# Crystals of space group P3m1: mean nearest-neighbour distances

For 11 crystals of space group P3m1, the mean nearest-neighbour distances below were calculated with LDA in VASP 6.6.1. Mean atomic masses are taken from the formula and were not calculated.

```
crystal    mean nearest-neighbour distance (Å)  mean atomic mass (u)
Ga2CO                                     1.95                  41.9
Zn2PCl                                    2.30                  49.3
ZnSnN2                                    2.02                  53.0
ZrHfTiN3                                  2.19                  59.9
Ga8As7P                                   2.41                  69.6
ZrHfCN                                    2.27                  73.9
Ga2InBSb4                                 2.51                  94.0
CdHgS2                                    2.51                  94.3
AuSbSe2                                   2.57                 119.2
GePb3C2                                   2.41                 119.7
Hf2TeSe3                                  2.69                 120.2
```

Crystals with a larger mean nearest-neighbour distance mostly have a higher mean atomic mass. Zn2PCl runs against this: its mean nearest-neighbour distance is larger than that of ZrHfTiN3 (2.30 Å against 2.19 Å), but its mean atomic mass is lower (49.3 u against 59.9 u). The mean nearest-neighbour distance ranges from 1.95 Å for Ga2CO to 2.69 Å for Hf2TeSe3.